**Mean nearest-neighbour distance, elastic constant C11 and transverse speed of sound of crystals of space group P-6**

This table lists the mean nearest-neighbour distance, elastic constant C11 and transverse speed of sound of 14 crystals of space group P-6, calculated with MACE-MPA-0 in MACE.

```
crystal      mean nearest-neighbour distance (Å)  C11 (GPa)  transverse speed of sound (km/s)
Pd4SiGe                                    2.502      229.5                             2.259
Pd6SiGe2                                   2.500      201.5                             2.060
Pd3Ru3Si2Ge                                2.475      284.4                             2.517
Pd3Ir3Si2Ge                                2.471      319.8                             2.286
Nb3Co3Si2Ge                                2.449      292.4                             3.462
Ti3Ni3SiGe2                                2.429      221.1                             3.344
Ti3Co3SiGe2                                2.423      252.2                             3.270
TaNbCN                                     2.100      340.9                             2.712
HfMoCN                                     2.092      308.6                             2.384
TiTaWN3                                    2.057      346.0                             2.346
Ta2VN3                                     2.039      329.5                             2.382
Hf2Ti3CrN6                                 2.026      333.0                             3.323
Hf3Ge3N8                                   1.917      121.1                             1.861
V3Al3N8                                    1.799      176.6                             3.458
```

No systematic connection between the elastic constant C11 and the transverse speed of sound is apparent in these data. Of the crystals listed, TiTaWN3 has the highest elastic constant C11 (346.0 GPa) and Hf3Ge3N8 the lowest (121.1 GPa).